Fermi velocity, density of states near the Fermi level, mean nearest-neighbour distance and formation energy of crystals of two elements

Using SIESTA 5.4.2 with LDA, we computed the Fermi velocity, density of states near the Fermi level, mean nearest-neighbour distance and formation energy of 11 crystals of two elements. The table gives the values.

```json
[
  {"crystal": "CoGe", "structure": "P6_3/mmc", "mean Fermi velocity (×10⁵ m/s)": 3.35, "DOS within 0.2 eV of the Fermi level (states/eV per atom)": 0.9, "mean nearest-neighbour distance (Å)": 2.2726, "formation energy (eV/atom)": 0.29},
  {"crystal": "CuW", "structure": "P4/nmm", "mean Fermi velocity (×10⁵ m/s)": 4.11, "DOS within 0.2 eV of the Fermi level (states/eV per atom)": 0.5, "mean nearest-neighbour distance (Å)": 2.5423, "formation energy (eV/atom)": 0.36},
  {"crystal": "NiRh2", "structure": "Immm", "mean Fermi velocity (×10⁵ m/s)": 2.78, "DOS within 0.2 eV of the Fermi level (states/eV per atom)": 1.6, "mean nearest-neighbour distance (Å)": 2.5545, "formation energy (eV/atom)": 0.04},
  {"crystal": "CuCl2", "structure": "fluorite", "mean Fermi velocity (×10⁵ m/s)": 2.13, "DOS within 0.2 eV of the Fermi level (states/eV per atom)": 1.3, "mean nearest-neighbour distance (Å)": 2.5915, "formation energy (eV/atom)": -0.35},
  {"crystal": "CuMo", "structure": "WC type", "mean Fermi velocity (×10⁵ m/s)": 5.86, "DOS within 0.2 eV of the Fermi level (states/eV per atom)": 0.7, "mean nearest-neighbour distance (Å)": 2.6260, "formation energy (eV/atom)": 0.36},
  {"crystal": "TaMo", "structure": "P4/nmm", "mean Fermi velocity (×10⁵ m/s)": 7.46, "DOS within 0.2 eV of the Fermi level (states/eV per atom)": 0.6, "mean nearest-neighbour distance (Å)": 2.7306, "formation energy (eV/atom)": -0.14},
  {"crystal": "TaPd", "structure": "CsCl type", "mean Fermi velocity (×10⁵ m/s)": 4.22, "DOS within 0.2 eV of the Fermi level (states/eV per atom)": 1.2, "mean nearest-neighbour distance (Å)": 2.7408, "formation energy (eV/atom)": -0.04},
  {"crystal": "AuPt", "structure": "WC type", "mean Fermi velocity (×10⁵ m/s)": 7.35, "DOS within 0.2 eV of the Fermi level (states/eV per atom)": 0.5, "mean nearest-neighbour distance (Å)": 2.7705, "formation energy (eV/atom)": 0.07},
  {"crystal": "CoPb", "structure": "CsCl type", "mean Fermi velocity (×10⁵ m/s)": 2.79, "DOS within 0.2 eV of the Fermi level (states/eV per atom)": 1.1, "mean nearest-neighbour distance (Å)": 2.7809, "formation energy (eV/atom)": 0.64},
  {"crystal": "AgAu", "structure": "Pmmn", "mean Fermi velocity (×10⁵ m/s)": 11.82, "DOS within 0.2 eV of the Fermi level (states/eV per atom)": 0.2, "mean nearest-neighbour distance (Å)": 2.8281, "formation energy (eV/atom)": -0.04},
  {"crystal": "HfNb3", "structure": "P-6m2", "mean Fermi velocity (×10⁵ m/s)": 3.89, "DOS within 0.2 eV of the Fermi level (states/eV per atom)": 1.3, "mean nearest-neighbour distance (Å)": 2.8743, "formation energy (eV/atom)": 0.30}
]
```

In this table, the formation energy and the Fermi velocity showed no clear relation to each other. The highest formation energy in the table was found for CoPb, at 0.64 eV/atom. The lowest formation energy was that of CuCl2, at -0.35 eV/atom.